# Computed defect formation energy and density of states near the Fermi level of point defects in crystals that contain scandium

The following table holds the defect formation energy and density of states near the Fermi level of 15 point defects in crystals that contain scandium. Each value was obtained from a PBEsol calculation in Quantum ESPRESSO.

| crystal | crystal structure | defect | defect formation energy (eV) | DOS within 0.4 eV of the Fermi level (states/eV per atom) |
|---|---|---|---|---|
| ScAlAg2 | Heusler | Ag vacancy, cell of 31 atoms | 1.01 | 0.43 |
| Sr2Sc2As2C | P-6m2 | Sc vacancy (6-fold site), cell of 27 atoms | 4.16 | 0.55 |
| Sc2InBiN4 | P4/mmm | Bi vacancy, cell of 31 atoms | 0.08 | 0.13 |
| ScZr2InN4 | R3m | In-on-Zr antisite (site 1 of 2), cell of 32 atoms | 5.54 | 0.18 |
| ScN | rock salt | N interstitial, cell of 55 atoms | 7.60 | 0.09 |
| ScInPt | P-62m | In-on-Sc antisite, cell of 27 atoms | 1.65 | 0.52 |
| YSc | WC type | Sc vacancy, −2.4% biaxial strain in the (0001) plane, cell of 35 atoms | 1.81 | 1.69 |
| ScP | rock salt | Sc interstitial, cell of 33 atoms | 6.43 | 0.23 |
| ScNbInC | P-6m2 | C vacancy, cell of 31 atoms | 2.89 | 0.48 |
| ScAlInAs3 | P3m1 | In interstitial, cell of 25 atoms | 1.32 | 0.31 |
| Sc5Si3 | P6_3/mcm | Sc vacancy (15-fold site), cell of 31 atoms | 2.31 | 0.75 |
| YSc2N3 | P-3m1 | Sc-on-Y antisite, cell of 24 atoms | -0.46 | 0.04 |
| Sc2TiAgN4 | P-6m2 | Ti-on-Ag antisite, cell of 32 atoms | -7.17 | 0.16 |
| ScTaB4 | Pmmm | B vacancy (site 2 of 2), cell of 23 atoms | 3.30 | 0.21 |
| YSc5N6 | P-3m1 | N vacancy (site 2 of 3), cell of 35 atoms | 3.28 | 0.14 |

Among these crystals, the N interstitial in ScN reaches the highest defect formation energy. The crystal with the lowest defect formation energy is the Ti-on-Ag antisite in Sc2TiAgN4. The density of states near the Fermi level and the defect formation energy show no clear relation in this table.

The defects are neutral. Their energies refer to atoms exchanged with the pure elements.